Calculated ionisation energy, band gap and electron affinity for single layers

We ran LDA calculations in GPAW 26.7.0 with local orbitals on 9 single layers, and the table shows the resulting ionisation energy, band gap and electron affinity. These calculations start from structures that had already been relaxed with r2SCAN.

| crystal | ionisation energy (eV) | band gap (eV) | electron affinity (eV) |
|---|---|---|---|
| GaSe | 5.8 | 1.814 | 3.9 |
| InSe | 5.9 | 1.362 | 4.6 |
| HgGeBr6 | 6.7 | 1.307 | 5.4 |
| ZnGeBr6 | 6.8 | 1.389 | 5.4 |
| CdGeBr6 | 6.9 | 1.411 | 5.5 |
| MgGeBr6 | 7.1 | 1.521 | 5.6 |
| CdMoTeO6 | 8.2 | 3.069 | 5.1 |
| CdMoSeO6 | 8.6 | 3.119 | 5.5 |
| CdMoSO6 | 8.9 | 2.761 | 6.2 |

Of all the crystals in the table, CdMoSeO6 has the largest band gap at 3.119 eV, while HgGeBr6 has the smallest at 1.307 eV. There is a general tendency for the ionisation energy to be higher in crystals whose band gap is larger, with some exceptions. One exception to this is GaSe, which has a larger band gap than ZnGeBr6 (1.814 eV against 1.389 eV), yet its ionisation energy of 5.8 eV is lower than the 6.8 eV of ZnGeBr6. If we separate out the 3 crystals that contain molybdenum, their mean band gap is 2.983 eV, against 1.467 eV for the remainder of the table.